For 17 point defects in crystals that contain tellurium, the density of states near the Fermi level and distance to the site's neighbours were computed with PBEsol in the unnamed plane-wave code. The table shows them.

| crystal | crystal structure | defect | DOS within 0.4 eV of the Fermi level (states/eV per atom) | mean distance to neighbours (Å) |
|---|---|---|---|---|
| ZrTiTe2N | – | Hf-doped, sheet, cell of 35 atoms | 0.4 | 2.23 |
| Pt2TeSe2S | Cm | P-doped, cell of 36 atoms | 0.3 | 2.42 |
| Ge2Te3 | – | 6.25% Al, sheet | 0.4 | 2.56 |
| ScTe | NiAs type | 12.5% S, +1% biaxial strain in the (0001) plane | 0.7 | 2.63 |
| SiSnTe | – | 25% Ge, sheet | 0.5 | 2.65 |
| PdTe2 | CdI2 type | Cl-doped, cell of 54 atoms | 0.5 | 2.66 |
| InTe | rock salt | Fe-doped, cell of 32 atoms | 0.5 | 2.75 |
| TiVTe4 | – | Sb-doped, sheet, cell of 36 atoms | 0.7 | 2.77 |
| GaIn3GeTe5 | Imm2 | As-doped, cell of 30 atoms | 0.4 | 2.77 |
| Zr5Te4 | I4/m | Se-doped, cell of 27 atoms | 0.6 | 2.80 |
| Mn2CrTe3 | C2/m | Li-doped, cell of 24 atoms | 0.6 | 2.85 |
| TiPtTe2Se2 | – | Bi-doped, sheet, cell of 24 atoms | 0.4 | 2.94 |
| Mg4CdTe4Se | R-3m | 6.25% Sb | 0.1 | 3.02 |
| In3SbTe2 | Immm | Cl-doped, cell of 30 atoms | 0.3 | 3.12 |
| LaTe3 | – | Br-doped, sheet, cell of 32 atoms | 0.7 | 3.13 |
| La4InTe3 | I4/mmm | Zn-doped, cell of 32 atoms | 0.6 | 3.15 |
| Bi2TeO2 | I4/mmm | As-doped, cell of 25 atoms | 0.2 | 3.69 |

The distance to the site's neighbours ranges from 2.23 Å for Hf-doped ZrTiTe2N to 3.69 Å for As-doped Bi2TeO2. I see no clear link between the distance to the site's neighbours and the density of states near the Fermi level here. For Cl-doped In3SbTe2 and Zn-doped La4InTe3, the distance to the site's neighbours hardly differs (3.12 Å, 3.15 Å), while the density of states near the Fermi level does (0.3 states/eV per atom, 0.6 states/eV per atom).